# Table: formation energy, bulk modulus and lattice parameter a of crystals of space group Pmm2 that contain carbon

Below are 16 crystals of space group Pmm2 that contain carbon. Their formation energy, bulk modulus and lattice parameter a come from calculations with PET-MAD-S 1.6, run in UPET 0.3.1.

| crystal | formation energy (eV/atom) | bulk modulus (GPa) | a (Å) |
|---|---|---|---|
| TiWC2 | -0.357 | 271.9 | 2.804 |
| NbV3C2N2 | -0.861 | 279.7 | 2.830 |
| NbWSiC | -0.118 | 232.4 | 2.868 |
| ZrWC2 | -0.254 | 258.0 | 2.899 |
| Ta2SiC | -0.272 | 205.8 | 2.941 |
| NbMoCN | -0.678 | 266.3 | 2.958 |
| Nb4CN3 | -1.179 | 267.6 | 3.002 |
| TaNb3C4 | -0.597 | 257.8 | 3.162 |
| HfSi3Ge2C2 | 0.138 | 117.2 | 3.196 |
| ZrHf3CN3 | -1.769 | 218.4 | 3.232 |
| Ge5C3 | 0.506 | 133.1 | 3.320 |
| ZnGeCS | 0.021 | 106.4 | 3.337 |
| MgGeCS | -0.157 | 90.5 | 3.357 |
| CdGeCS | 0.220 | 92.1 | 3.364 |
| Ti2ZnCdSe2C2 | -0.301 | 87.5 | 3.500 |
| Pb5C3 | 1.254 | 57.1 | 3.711 |

For the formation energy, the two ends of the range are Pb5C3 and ZrHf3CN3. Pb5C3 sits at the top with 1.254 eV/atom, and ZrHf3CN3 sits at the bottom with -1.769 eV/atom. Sorting the rows by formation energy reveals a pattern. Crystals whose formation energy is higher tend to have a bulk modulus that is lower, though not in every case. The tendency does not hold everywhere. Take TiWC2 and ZrHf3CN3. The formation energy of TiWC2 is -0.357 eV/atom and that of ZrHf3CN3 is -1.769 eV/atom, so TiWC2 has the higher formation energy. Even so, the bulk modulus of TiWC2 is higher than that of ZrHf3CN3, 271.9 GPa compared with 218.4 GPa. Ge5C3 and Ti2ZnCdSe2C2 also go against the tendency. With 0.506 eV/atom, the formation energy of Ge5C3 is higher than the -0.301 eV/atom of Ti2ZnCdSe2C2. Its bulk modulus, however, is higher, at 133.1 GPa compared with 87.5 GPa.